Calculated values of densities of states near the Fermi level for 9 crystals that contain cobalt follow. Method: HSE06, program: VASP 6.6.1. All geometries come from a prior relaxation with PBEsol. Unlike the other columns, mean atomic mass follows directly from the formula.

| crystal | mean atomic mass (u) | DOS within 0.2 eV of the Fermi level (states/eV per atom) |
|---|---|---|
| CoPt3 (Cu3Au type) | 161.04 | 0.444 |
| YCo2 (cubic Laves) | 68.92 | 0.372 |
| Co2NiIr (P4/mmm) | 92.19 | 0.360 |
| FeCo3 (Cu3Au type) | 58.16 | 0.350 |
| CoPb (P6/mmm) | 133.07 | 0.277 |
| Co2NiPt (P4/mmm) | 92.91 | 0.249 |
| CoSn (P6/mmm) | 88.82 | 0.219 |
| LuGa5Co (P4/mmm) | 83.22 | 0.206 |
| YGa5Co (P4/mmm) | 70.92 | 0.200 |

Knowing the density of states near the Fermi level of an entry says little about its mean atomic mass in this table. Of all entries, CoPt3 reaches the highest density of states near the Fermi level (0.444 states/eV per atom), while YGa5Co has the lowest (0.200 states/eV per atom).